The table lists 15 films with (11-20) faces with their minimum direct gap and electron affinity. All values were calculated with HSE06@PBE in GPAW. Before these calculations, all structures were relaxed with PBE.

| crystal | crystal structure | film | minimum direct gap (eV) | electron affinity (eV) |
|---|---|---|---|---|
| MgGeN2(11-20) | P3m1 | 8.1 Å | 1.86 | 3.985 |
| InAlN2(11-20) | P3m1 | 6.7 Å | 2.07 | 4.097 |
| GaAlP2(11-20) | R3m | 11.7 Å | 2.43 | 4.056 |
| Ga2AsP(11-20) | – | 8 Å, As at the surface | 2.51 | 3.454 |
| MgSiN2(11-20) | R3m | 4.6 Å | 2.61 | 3.454 |
| SiGe(11-20) | wurtzite | 7.9 Å, H-capped | 2.72 | 2.838 |
| AlAgO2(11-20) | R-3m | 4.4 Å | 2.78 | 3.612 |
| Ga3AlN4(11-20) | P3m1 | 8.0 Å | 3.02 | 3.594 |
| Zn2SeS(11-20) | P3m1 | 7.9 Å | 3.32 | 3.419 |
| Mg3Se2S(11-20) | P3m1 | 6.2 Å | 3.64 | 3.009 |
| Mg2SeS(11-20) | P3m1 | 6.2 Å | 3.89 | 2.892 |
| Cs2IF(11-20) | R-3m | 7.2 Å | 4.18 | 1.468 |
| Al2O3(11-20) | R3m | 10.6 Å | 5.13 | 3.042 |
| K2NaCl3(11-20) | P-3m1 | 8.6 Å | 5.63 | 1.385 |
| BaSrF4(11-20) | R-3m | 6.4 Å | 7.17 | 0.793 |

InAlN2(11-20) has the largest electron affinity, with 4.097 eV. BaSrF4(11-20) has the smallest, with 0.793 eV. In most cases, the crystal with the larger minimum direct gap has the smaller electron affinity. Some pairs break this pattern.

Against the trend, the electron affinity of Zn2SeS(11-20) is larger than that of SiGe(11-20), at 3.419 eV against 2.838 eV. This holds although the minimum direct gap of Zn2SeS(11-20) is larger, at 3.32 eV against 2.72 eV. The 4 crystals that contain nitrogen have a mean electron affinity of 3.783 eV. The other crystals have a mean of 2.724 eV.